**Calculated densities of states near the Fermi level for crystals that contain boron**

Below, the densities of states near the Fermi level are listed for 9 crystals that contain boron. These values were obtained from calculations with TPSS in Quantum ESPRESSO. The crystal structures had been relaxed with PBE before these calculations were made. The mean atomic mass in the table was not calculated but follows from the formula of each crystal.

```
crystal,structure,DOS within 0.2 eV of the Fermi level (states/eV per atom),mean atomic mass (u)
YB2,P6/mmm,0.32,36.84
CoNi3B2,Fmm2,0.66,42.77
MgB2,P6/mmm,0.23,15.31
CrMoB8,C2/m,0.11,23.44
RuB4,Pnnm,0.24,28.86
ZrB2,P6/mmm,0.10,37.61
HfB2,P6/mmm,0.10,66.70
CoPd3B2,Fmm2,0.70,66.64
Fe3CoB4,Pm,0.63,33.71
```

When the crystals are compared by density of states near the Fermi level and by mean atomic mass, no clear connection between the two is found. The 3 crystals that contain cobalt have a mean density of states near the Fermi level of 0.66 states/eV per atom, and the others one of 0.18 states/eV per atom.